## Results for crystals that contain bromine: minimum direct gaps

This table gives calculated values of the minimum direct gaps for 7 crystals that contain bromine. The calculations used RPBE and were carried out in GPAW 26.7.0. The calculations rest on crystal structures obtained beforehand by relaxation with PBE. The mean atomic mass follows from the formula of each compound and is included for reference, not as a calculated result.

```
crystal	structure	mean atomic mass (u)	minimum direct gap (eV)
Cs2Pb2Br3Cl3	P-4m2	102.6	2.032
AgBr	rock salt	93.9	2.645
Cs2Sn2Br3Cl3	P-4m2	84.9	0.883
K2PtBr6	Fm-3m	83.6	1.185
Cs2Ge2Br3Cl3	P-4m2	75.7	0.935
K4P3Br3	Cm	48.9	1.947
Li6Br3N	I4/m	29.5	2.481
```

Within this table, the mean atomic mass and the minimum direct gap show no clear relation to each other. In the series Cs2Ge2Br3Cl3 0.935 eV, Cs2Sn2Br3Cl3 0.883 eV, Cs2Pb2Br3Cl3 2.032 eV, a single element is replaced by the next one down its group of the periodic table, but the minimum direct gap neither rises nor falls consistently.